**Ionisation energy, band gap and electron affinity of films that contain tellurium, calculated values**

For this sheet I ran HSEsol calculations in the unnamed code on 7 films that contain tellurium. The table gives the resulting ionisation energy, band gap and electron affinity. All structures were first relaxed with PBEsol, and I used them as they were.

```
crystal               crystal structure                     film  ionisation energy (eV)  band gap (eV)  electron affinity (eV)
WTeO6(10-10)                        R-3                    5.9 Å                     9.8           3.45                    6.38
YbTe(001)                             –  12 Å, Yb at the surface                     4.3           1.03                    3.29
Lu2Tl5Bi3Te10(11-20)                  –  11 Å, Lu at the surface                     4.8           0.81                    3.95
Zn5TeSe4(100)                     I-4m2                    8.1 Å                     5.9           2.54                    3.38
Hf2Ti2TeO7(100)                       –  12 Å, Te at the surface                     5.4           1.24                    4.20
Al2TeC(11-20)                       R3m                    9.1 Å                     4.9           1.08                    3.78
Pb5TeSeS3(11-20)                    R3m                    6.4 Å                     4.8           0.96                    3.85
```

Crystals with a higher ionisation energy mostly have a larger band gap as well. I note an exception in Lu2Tl5Bi3Te10(11-20) and YbTe(001): Lu2Tl5Bi3Te10(11-20) has the higher ionisation energy (4.8 eV, against 4.3 eV for YbTe(001)), while its band gap of 0.81 eV is smaller than the 1.03 eV of YbTe(001). The band gap ranges from 0.81 eV for Lu2Tl5Bi3Te10(11-20) up to 3.45 eV for WTeO6(10-10).